The work function, density of states near the Fermi level and mean nearest-neighbour distance in this table rest on calculations with PBE in VASP and cover 10 films with (001) faces.

| crystal | crystal structure | film | work function (eV) | DOS within 0.2 eV of the Fermi level (states/eV per atom) | mean nearest-neighbour distance (Å) |
|---|---|---|---|---|---|
| NaIn(001) | Fd-3m | 5.6 Å | 3.1 | 0.6 | 3.2552 |
| Ti2Sb(001) | I4/mmm | 14.8 Å | 3.5 | 1.0 | 2.7809 |
| TiNiSi(001) | Pnma | 7.0 Å | 3.9 | 1.0 | 2.3953 |
| LiO2(001) | Pnnm | 3.9 Å | 4.2 | 0.6 | 1.5583 |
| Al9Ir2(001) | P2_1/c | 13.1 Å | 4.4 | 0.3 | 2.5153 |
| Ni3CuSn2(001) | – | 13 Å, Sn at the surface | 4.4 | 0.7 | 2.5448 |
| TiSi2(001) | Cmcm | 12.5 Å | 4.4 | 0.3 | 2.4822 |
| PdSbTe(001) | P2_13 | 10.0 Å | 4.5 | 0.4 | 2.6847 |
| Ti3Te4(001) | C2/m | 18.6 Å | 4.6 | 0.9 | 2.7050 |
| PdSi(001) | Pnma | 9.3 Å | 4.7 | 0.5 | 2.4396 |

In these crystals, the mean nearest-neighbour distance does not follow the work function in any clear way. Of all entries, NaIn(001) has the largest mean nearest-neighbour distance (3.2552 Å) and LiO2(001) the smallest mean nearest-neighbour distance (1.5583 Å).